Calculations with MACE-MPA-0 in MACE supplied the mean nearest-neighbour distance and density shown for the 16 crystals of space group P-3m1 that contain ruthenium in this table. The mean atomic mass needs no calculation of this kind, since it is fixed by the formula of each crystal.

| crystal | mean atomic mass (u) | mean nearest-neighbour distance (Å) | density (g/cm³) |
|---|---|---|---|
| Ba3CaRu2O9 | 53.2 | 2.1700 | 6.075 |
| Nb2RuN3 | 54.8 | 2.1812 | 8.609 |
| PtRu | 148.1 | 2.6589 | 16.629 |
| Ir2RuSi6 | 72.7 | 2.4587 | 7.749 |
| Ba3ZrRu2O9 | 56.6 | 2.2043 | 6.711 |
| IrRu | 146.6 | 2.6550 | 17.231 |
| Al3Rh2Ru | 64.6 | 2.5906 | 7.952 |
| CoRu | 80.0 | 2.5216 | 10.526 |
| ZrHfRuN3 | 68.8 | 2.2070 | 10.006 |
| Al3Ru2 | 56.6 | 2.5175 | 5.989 |
| Ba3CaRu2S9 | 62.8 | 2.6013 | 4.284 |
| TiTa2Ru3 | 118.8 | 2.6955 | 12.823 |
| Sr3Ti2RuO9 | 40.2 | 2.1366 | 5.390 |
| PtRu5 | 116.7 | 2.6671 | 13.560 |
| Zr2AlRu3 | 85.4 | 2.7149 | 8.748 |
| Ta3Nb3Ru2C4 | 89.3 | 2.2875 | 11.264 |

At 2.7149 Å, the mean nearest-neighbour distance of Zr2AlRu3 is the largest listed, whereas that of Sr3Ti2RuO9, at 2.1366 Å, is the smallest. On the whole, the mean nearest-neighbour distance follows the mean atomic mass. Where the mean atomic mass is higher, the mean nearest-neighbour distance is usually larger too. Among the crystals that break the pattern are Ta3Nb3Ru2C4 and Ba3CaRu2S9, where a higher mean atomic mass for Ta3Nb3Ru2C4 (89.3 u against 62.8 u) goes with a smaller mean nearest-neighbour distance (2.2875 Å against 2.6013 Å). Another departure from the trend appears with IrRu and Zr2AlRu3. Although the mean atomic mass of IrRu is higher (146.6 u compared with 85.4 u for Zr2AlRu3), its mean nearest-neighbour distance (2.6550 Å) is smaller than that of Zr2AlRu3 (2.7149 Å).